## The basal-plane lattice thermal conductivity at 300 K, density and volume per atom of crystals that contain mercury

For this part of the work we calculated the basal-plane lattice thermal conductivity at 300 K, density and volume per atom of 10 crystals that contain mercury, using PBEsol as implemented in the unnamed code, and the results are collected in the table below.

```
crystal            basal-plane lattice thermal conductivity at 300 K (W/(m K))  density (g/cm³)  volume per atom (Å³)
Cd3HgS4 (P3m1)                                                            4.34            5.559                 24.87
Cd2HgS3 (P3m1)                                                            3.46            5.794                 24.91
Mg2Cd2HgTe5 (R3m)                                                         2.63            5.446                 33.91
Cd3HgSe4 (P3m1)                                                           2.46            6.256                 28.32
Cd3HgTe4 (P3m1)                                                           2.38            6.350                 34.26
Cd3Hg2Te5 (R3m)                                                           2.33            6.664                 34.30
HgZnTe2 (P3m1)                                                            2.32            6.954                 31.11
Zn2CdHgTe4 (R3m)                                                          2.31            6.375                 31.07
HgCdTe2 (P3m1)                                                            1.87            6.865                 34.36
MgHg4S5 (I-4m2)                                                           1.70            6.621                 24.75
```

The highest basal-plane lattice thermal conductivity at 300 K in the table belongs to Cd3HgS4 (4.34 W/(m K)), and the lowest to MgHg4S5 (1.70 W/(m K)). As the basal-plane lattice thermal conductivity at 300 K becomes higher, the density generally becomes lower, though a few crystals may depart from this pattern. Against this trend, HgZnTe2 combines a higher basal-plane lattice thermal conductivity at 300 K than MgHg4S5 (2.32 W/(m K) versus 1.70 W/(m K)) with a density that is higher (6.954 g/cm³ versus 6.621 g/cm³). The 3 crystals that contain sulfur have a mean basal-plane lattice thermal conductivity at 300 K of 3.17 W/(m K), against 2.33 W/(m K) for the remaining ones.